We calculated the Debye temperature, electron mean free path at 300 K and lattice parameter a of 8 crystals of space group Pm-3m that contain nitrogen with r2SCAN, running the calculations in the unnamed code. The table gathers the results.

```
crystal  elastic Debye temperature (K)  electron mean free path at 300 K (nm)  a (Å)
La3YN                            235.8                                      2   5.24
Ca3SiN                           487.1                                      4   4.78
La3AlN                           311.4                                      6   5.10
La3ScN                           257.2                                      3   5.18
Zr4CN3                           695.6                                      6   4.62
La3InN                           285.8                                      7   5.14
Ca3GeN                           423.6                                      4   4.79
ZrHf3N4                          536.6                                      4   4.54
```

In this table, lattice parameter a and Debye temperature tend to pull against each other, with a larger lattice parameter a in most cases pairing with a lower Debye temperature. The trend breaks for Zr4CN3 and ZrHf3N4: Zr4CN3 has a larger lattice parameter a (4.62 Å, against 4.54 Å for ZrHf3N4), but the Debye temperature of Zr4CN3 is higher, at 695.6 K against 536.6 K.